Calculated surface energy and electron affinity for films with (111) faces

Here you will find calculated values of the surface energy and electron affinity for 13 films with (111) faces. The calculations were done with PBE in VASP.

| crystal | crystal structure | film | surface energy (J/m²) | electron affinity (eV) |
|---|---|---|---|---|
| AlCu3(111) | Cu3Au type | 4.3 Å | 1.234 | 4.672 |
| Cu2O(111) | Pn-3m | 9.9 Å | 0.747 | 4.332 |
| Li2O(111) | antifluorite | 5.3 Å | 0.533 | 1.088 |
| Mg2Sn(111) | antifluorite | 7.9 Å | 0.440 | 3.108 |
| Mg3P2(111) | Pn-3m | 13.9 Å | 0.384 | 3.040 |
| CaF2(111) | fluorite | 6.4 Å | 0.368 | 1.505 |
| SrF2(111) | fluorite | 6.8 Å | 0.338 | 1.427 |
| Li2S(111) | antifluorite | 16.5 Å | 0.333 | 1.064 |
| SrH2(111) | fluorite | 10.2 Å | 0.299 | 2.498 |
| BaF2(111) | fluorite | 7.2 Å | 0.272 | 1.188 |
| K2PdCl6(111) | Fm-3m | 11.5 Å | 0.063 | 5.538 |
| Rb2TeCl6(111) | Fm-3m | 6.1 Å | 0.046 | 3.438 |
| Rb2SnBr6(111) | Fm-3m | 12.7 Å | 0.046 | 4.867 |

The electron affinity does not follow the surface energy in any clear way here.